Table: minimum optical phonon frequency, mean nearest-neighbour distance and maximum zone-centre phonon frequency without LO shift, crystals of space group Cmm2 that contain oxygen

Below are 7 crystals of space group Cmm2 that contain oxygen with their minimum optical phonon frequency, mean nearest-neighbour distance and maximum zone-centre phonon frequency without LO shift. All values were calculated in UPET 0.3.1 at the PET-OMAD-S level.

```
crystal,min. optical phonon at Γ (cm⁻¹),mean nearest-neighbour distance (Å),"max. phonon at Γ, no LO shift (cm⁻¹)"
HfTiW2O8,107.76,1.97,755.6
TaNbW2O8,127.39,1.99,799.4
WTeSe3O3,-121.85,2.12,965.1
TiVW2O8,137.34,1.93,773.4
TaNb2WO8,98.66,2.00,800.7
Nb2MoO8,-272.34,1.85,920.4
SiGe2PbO8,96.08,1.86,805.7
```

The largest mean nearest-neighbour distance in the table is that of WTeSe3O3 (2.12 Å), the smallest that of Nb2MoO8 (1.85 Å). No clear trend links the mean nearest-neighbour distance to the minimum optical phonon frequency here.

Where the table shows a negative frequency, read it as imaginary. It indicates that the structure is unstable in this form.